Results for crystals that contain indium: minimum direct gaps

The table lists the minimum direct gaps of 19 crystals that contain indium, calculated with DD-RSH-CAM in VASP. Structures relaxed previously with r2SCAN were used for these calculations. The mean atomic mass is not a result of the calculations but follows from the formula.

```json
[
  {"crystal": "TaNbIn2O8", "structure": "P2", "minimum direct gap (eV)": 6.148, "mean atomic mass (u)": 52.6},
  {"crystal": "MgGaInO4", "structure": "R3m", "minimum direct gap (eV)": 5.225, "mean atomic mass (u)": 39.0},
  {"crystal": "InGaZnO4", "structure": "R3m", "minimum direct gap (eV)": 4.292, "mean atomic mass (u)": 44.8},
  {"crystal": "Al2GaInN4", "structure": "Amm2", "minimum direct gap (eV)": 3.289, "mean atomic mass (u)": 36.8},
  {"crystal": "Sc2AlInN4", "structure": "P3m1", "minimum direct gap (eV)": 2.987, "mean atomic mass (u)": 36.0},
  {"crystal": "Al5InP6", "structure": "C222", "minimum direct gap (eV)": 2.544, "mean atomic mass (u)": 36.3},
  {"crystal": "Al3InP4", "structure": "I-42m", "minimum direct gap (eV)": 2.426, "mean atomic mass (u)": 40.0},
  {"crystal": "Al5InAs6", "structure": "C222", "minimum direct gap (eV)": 2.294, "mean atomic mass (u)": 58.3},
  {"crystal": "Al2In3P5", "structure": "I-4m2", "minimum direct gap (eV)": 2.247, "mean atomic mass (u)": 55.3},
  {"crystal": "Al2GaInP4", "structure": "Amm2", "minimum direct gap (eV)": 2.208, "mean atomic mass (u)": 45.3},
  {"crystal": "Y2AlInN4", "structure": "P3m1", "minimum direct gap (eV)": 2.201, "mean atomic mass (u)": 47.0},
  {"crystal": "Al3InAs4", "structure": "I-42m", "minimum direct gap (eV)": 2.099, "mean atomic mass (u)": 61.9},
  {"crystal": "InBN2", "structure": "P-4m2", "minimum direct gap (eV)": 1.984, "mean atomic mass (u)": 38.4},
  {"crystal": "Al2In3N5", "structure": "I-4m2", "minimum direct gap (eV)": 1.929, "mean atomic mass (u)": 46.8},
  {"crystal": "Al5InSb6", "structure": "C222", "minimum direct gap (eV)": 1.775, "mean atomic mass (u)": 81.7},
  {"crystal": "Al3InSb4", "structure": "I-42m", "minimum direct gap (eV)": 1.481, "mean atomic mass (u)": 85.4},
  {"crystal": "Al2In3As5", "structure": "I-4m2", "minimum direct gap (eV)": 1.247, "mean atomic mass (u)": 77.3},
  {"crystal": "In4AsP3", "structure": "R3m", "minimum direct gap (eV)": 1.006, "mean atomic mass (u)": 78.4},
  {"crystal": "Al2In3Sb5", "structure": "I-4m2", "minimum direct gap (eV)": 0.882, "mean atomic mass (u)": 100.7}
]
```

The minimum direct gap is largest for TaNbIn2O8, with 6.148 eV, and smallest for Al2In3Sb5, with 0.882 eV. The mean atomic mass and the minimum direct gap tend to move in opposite directions, a higher mean atomic mass usually being accompanied by a smaller minimum direct gap. An exception is seen for TaNbIn2O8 and InBN2: TaNbIn2O8 has the higher mean atomic mass of the two (52.6 u against 38.4 u), yet its minimum direct gap is larger (6.148 eV against 1.984 eV). A further exception is found for Al5InAs6 and Al2In3N5: Al5InAs6 has the higher mean atomic mass (58.3 u against 46.8 u), yet its minimum direct gap is larger (2.294 eV against 1.929 eV). Averaged over the 3 crystals that contain oxygen, the minimum direct gap is 5.222 eV. For the remaining crystals the average is 2.037 eV.